Calculated minimum optical phonon frequency, mean nearest-neighbour distance and maximum zone-centre phonon frequency without LO shift of crystals of three elements

The minimum optical phonon frequency, mean nearest-neighbour distance and maximum zone-centre phonon frequency without LO shift of 11 crystals of three elements in this table come from PET-OMat-S calculations in UPET 0.3.1.

| crystal | min. optical phonon at Γ (cm⁻¹) | mean nearest-neighbour distance (Å) | max. phonon at Γ, no LO shift (cm⁻¹) |
|---|---|---|---|
| Al2AgS4 (I4/mmm) | -195.4 | 2.25 | 553.1 |
| AgAu4Pd (P-6m2) | -53.7 | 2.73 | 159.6 |
| ZrV4N5 (I4/mmm) | -47.7 | 2.02 | 661.0 |
| CaBiI (Fmmm) | 25.9 | 3.13 | 185.7 |
| InAgAu3 (P3m1) | 45.7 | 2.79 | 140.4 |
| KAgCl2 (P-3m1) | 47.8 | 2.92 | 168.4 |
| Co2NiGe6 (P-3m1) | 64.0 | 2.44 | 254.3 |
| Al2Co5Cu (P3m1) | 64.2 | 2.46 | 367.3 |
| YAlN2 (P-3m1) | 76.9 | 2.24 | 654.8 |
| Mn2CoNi5 (Pmmm) | 154.5 | 2.50 | 285.5 |
| CrNiAs2 (P-3m1) | 158.3 | 2.46 | 270.1 |

The mean nearest-neighbour distance is largest for CaBiI, at 3.13 Å, and smallest for ZrV4N5, at 2.02 Å. The maximum zone-centre phonon frequency without LO shift and the mean nearest-neighbour distance tend to move in opposite directions: a higher maximum zone-centre phonon frequency without LO shift mostly comes with a smaller mean nearest-neighbour distance. Compare CaBiI and AgAu4Pd: the maximum zone-centre phonon frequency without LO shift is higher for CaBiI (185.7 cm⁻¹, against 159.6 cm⁻¹), but the mean nearest-neighbour distance is larger (3.13 Å, against 2.73 Å).

Where the table shows a negative frequency, the mode is imaginary. The structure in this form is then not stable.